Table of change in volume per atom and maximum gap near the Fermi level for arsenic-doped crystals that contain silicon

Below are the change in volume per atom and maximum gap near the Fermi level for 9 arsenic-doped crystals that contain silicon. All values come from PBEsol calculations that I ran in the unnamed code.

| crystal | crystal structure | defect | change in volume (%) | max. gap near the Fermi level (eV) |
|---|---|---|---|---|
| CdCu2SiTe4 | I-42m | As-doped, cell of 32 atoms | -1.530 | 0.392 |
| Si7Ge | Pmm2 | As-doped, cell of 32 atoms | -0.364 | 0.276 |
| Si | diamond | As-doped, cell of 54 atoms | -0.023 | 0.357 |
| Si2Ge | P3m1 | As-doped, cell of 54 atoms | 0.028 | 0.352 |
| Si5Ge7 | C2 | As-doped, cell of 36 atoms | 0.089 | 0.413 |
| SiC | P6_3mc | As-doped, cell of 72 atoms | 2.003 | 1.890 |
| MgSiN2 | Pna2_1 | As-doped, cell of 32 atoms | 5.046 | 2.872 |
| Ca3SiO5 | R3m | As-doped, cell of 27 atoms | 7.280 | 2.723 |
| Mg2SiO4 | spinel | As-doped, cell of 28 atoms | 8.761 | 1.171 |

No crystal in the table exceeds As-doped Mg2SiO4 in change in volume per atom (8.761 %), and none falls below As-doped CdCu2SiTe4 (-1.530 %). Change in volume per atom and maximum gap near the Fermi level broadly move together. Most crystals with a larger change in volume per atom also have a larger maximum gap near the Fermi level.

One exception is As-doped Si2Ge: its change in volume per atom is larger than that of As-doped CdCu2SiTe4 (0.028 % against -1.530 %), yet its maximum gap near the Fermi level is smaller (0.352 eV against 0.392 eV). The same happens with As-doped Mg2SiO4 and As-doped MgSiN2. Although As-doped Mg2SiO4 has the larger change in volume per atom (8.761 % versus 5.046 %), its maximum gap near the Fermi level is smaller: 1.171 eV against 2.872 eV for As-doped MgSiN2. I split the table into the 3 crystals that contain germanium and the remainder. The mean change in volume per atom is -0.082 % in the first group and 3.590 % in the second.